Using LAMMPS, the bulk modulus and density were calculated at the EAM level for 13 crystals that contain iron, and the values are summarised in the following table.

| crystal | bulk modulus (GPa) | density (g/cm³) |
|---|---|---|
| Fe2CoCu3Pt2 (Pmm2) | 157 | 12.98 |
| Fe5CoNi4 (C2/m) | 139 | 8.38 |
| Fe3Co3Ni2 (P2/c) | 153 | 8.54 |
| Fe4Co5Pt (Cmmm) | 197 | 10.25 |
| Fe3Pd5 (Pmm2) | 184 | 10.66 |
| FePd2Pt (Pmmm) | 227 | 13.91 |
| Fe2Co3Ni3 (P4mm) | 160 | 8.63 |
| FeCo2Ni (I4/mmm) | 162 | 8.62 |
| FeCoNi2 (Pmma) | 160 | 8.64 |
| FeAu3 (C2/m) | 176 | 17.33 |
| Fe2NiPt (Pmmm) | 167 | 12.83 |
| Fe3Co2Ni7 (Pmmm) | 160 | 8.66 |
| Fe3CoPt2 (P3m1) | 173 | 13.60 |

A higher density is, on the whole, accompanied by a higher bulk modulus. The comparison of Fe2CoCu3Pt2 with FeCo2Ni runs counter to this trend. Although Fe2CoCu3Pt2 has the higher density of the two (12.98 g/cm³ against 8.62 g/cm³), its bulk modulus is lower (157 GPa against 162 GPa). Another departure from the tendency concerns Fe3CoPt2 and Fe4Co5Pt, with density values of 13.60 g/cm³ and 10.25 g/cm³ and bulk modulus values of 173 GPa and 197 GPa, respectively, so that the higher density is here accompanied by the lower bulk modulus. Of the crystals considered, FePd2Pt has the highest bulk modulus, at 227 GPa, whereas Fe5CoNi4, at 139 GPa, has the lowest. Of the crystals in the table, 7 contain nickel. Their mean bulk modulus is 157 GPa, whereas the remaining crystals average 186 GPa.